Computed density and formation energy for a set of crystals of space group P6_422

For each of the 12 crystals of space group P6_422 below, the density and formation energy were calculated with PBEsol, using VASP.

```
crystal  density (g/cm³)  formation energy (eV/atom)
TaIr2              20.29                     -0.3847
TaRu2              14.14                     -0.0129
MoPb2              13.12                      0.6666
TaAg2              12.91                      0.5058
WSn2               12.18                      0.4167
CrPb2              10.52                      0.5904
TaAl2               7.89                     -0.0520
VGe2                7.63                     -0.2646
VGa2                7.22                     -0.0650
GeO2                3.53                     -1.6344
FePO4               2.60                     -1.8571
AlPO4               2.35                     -2.7195
```

Of the crystals listed, TaIr2 has the highest density (20.29 g/cm³) and AlPO4 the lowest (2.35 g/cm³). There is a broad tendency for the formation energy and the density to rise together, with some exceptions. Compare CrPb2 and TaIr2: the formation energy is higher for CrPb2 (0.5904 eV/atom as opposed to -0.3847 eV/atom), yet the density of CrPb2 is lower, at 10.52 g/cm³ against 20.29 g/cm³. Among the 3 crystals that contain oxygen, the density averages 2.83 g/cm³. Among the remaining crystals it averages 11.77 g/cm³.